Crystals that contain oxygen: band gaps

Below are 10 crystals that contain oxygen with their band gaps. The values come from calculations with PBE, run in Quantum ESPRESSO. Before these calculations, the structures were relaxed with PBEsol. Mean atomic mass is fixed by the formula. It is not an output of the calculations.

| crystal | mean atomic mass (u) | band gap (eV) |
|---|---|---|
| BaHfCuO4 (I4mm) | 63.34 | 0.000 |
| LiLaTi2O6 (P4/mmm) | 33.76 | 2.098 |
| In2O3 (Pbcn) | 55.53 | 0.996 |
| La2FeSiO6 (P4/mmm) | 45.77 | 0.000 |
| CrCoBi2O6 (P4mm) | 62.49 | 0.000 |
| La4Pt3O10 (I4/mmm) | 76.52 | 0.000 |
| ScInO3 (C2/m) | 41.55 | 2.987 |
| Li8SiO6 (P6_3cm) | 11.97 | 4.706 |
| Hf2TiVO8 (C2/m) | 48.65 | 0.000 |
| TaVSb2O10 (Amm2) | 45.39 | 1.365 |

Crystals with a larger band gap mostly have a lower mean atomic mass. One exception is In2O3. It has a larger band gap than La2FeSiO6 (0.996 eV against 0.000 eV), but a higher mean atomic mass (55.53 u against 45.77 u).

Band gaps from PBE are usually smaller than measured ones.